This table gives calculated minimum direct gaps for 14 crystals of four elements. The calculations used LDA and were run in SIESTA. Before the calculations, each structure was relaxed with PBEsol. The mean atomic mass is set by the formula alone, not by the calculations.

```
crystal,mean atomic mass (u),minimum direct gap (eV)
K2NbVO6 (Fm-3m),31.80,0.49
ZnPb4Te4Se (R3m),148.36,0.67
GaB2PN2 (P3m1),25.06,0.95
Cs4CuRhC4 (P-3m1),74.61,1.02
Mg2ZnCdO4 (C2/m),36.30,1.40
YAlB2N4 (P3m1),24.19,1.40
Al2B3PN4 (Cm),17.34,1.72
Ba2LiScO4 (P4/mmm),48.82,1.87
BaCaTi2O6 (Imm2),36.91,2.24
CaTiMoO6 (P312),31.10,2.75
Rb2TaNbO6 (Pmm2),54.08,2.79
BaSrZr2O6 (Amm2),50.34,3.42
Hf4Zn3SnO12 (Im-3),61.04,3.73
Zr2SiGeO8 (I-4),34.26,4.11
```

There is no obvious link between the mean atomic mass and the minimum direct gap here. The largest minimum direct gap belongs to Zr2SiGeO8 (4.11 eV), the smallest minimum direct gap to K2NbVO6 (0.49 eV).